## Point defects in crystals that contain lanthanum: change in volume per atom and maximum gap near the Fermi level

I ran r2SCAN calculations in VASP for 11 point defects in crystals that contain lanthanum, and the table collects the resulting change in volume per atom and maximum gap near the Fermi level.

```
crystal	crystal structure	defect	change in volume (%)	max. gap near the Fermi level (eV)
La2O3	P-3m1	16.7% Si	16.193	0.870
La3YO6	Pm	16.7% F	2.016	3.421
LaAlO3	Imma	12.5% Zn	1.744	4.070
LaY2AlO6	R3	16.7% N	1.694	2.470
Cs2NaLaCl6	Fm-3m	Br-doped, cell of 30 atoms	0.964	5.224
KLaTi2O6	P4/mmm	4.17% N	0.529	1.357
LaYTa2O8	C2	Nb-doped, cell of 24 atoms	0.048	4.231
La3Au3Bi4	I-43d	Se-doped, cell of 40 atoms	-0.246	0.513
LaTeCl	Pnma	12.5% Br	-0.843	1.318
LaB3O6	C2/c	Hf-doped, cell of 40 atoms	-2.681	4.589
La2TaNbO8	C2	Y-doped, cell of 24 atoms	-2.773	4.205
```

Of all the crystals in the table, Br-doped Cs2NaLaCl6 has the largest maximum gap near the Fermi level, 5.224 eV. The smallest maximum gap near the Fermi level, 0.513 eV, belongs to Se-doped La3Au3Bi4. There is no obvious pattern connecting the maximum gap near the Fermi level with the change in volume per atom in this set.